# A table of single layers that contain selenium with their work function and mean nearest-neighbour distance

The table below listed the work function and mean nearest-neighbour distance of 13 single layers that contain selenium, all calculated with LDA in VASP 6.6.1.

```
crystal    work function (eV)  mean nearest-neighbour distance (Å)
VSnSe4                  5.609                                 2.50
ZrSnSe2S2               6.057                                 2.59
HfTeSe                  4.985                                 2.70
HfPtSe10                5.574                                 2.52
TiSnSe2S2               6.076                                 2.48
HfSnSe2S2               6.022                                 2.56
NbSnSe4                 5.523                                 2.60
TaMoSe4                 5.673                                 2.53
TiSeS                   5.632                                 2.42
ZrHfSe10                5.168                                 2.54
Fe2SeS                  4.771                                 2.16
MnPSe3                  4.698                                 2.31
HfTiSe10                4.962                                 2.51
```

Sorting the crystals by mean nearest-neighbour distance left their work function values in no recognisable order. The largest mean nearest-neighbour distance in the table belonged to HfTeSe, at 2.70 Å, while Fe2SeS had the smallest mean nearest-neighbour distance, at 2.16 Å.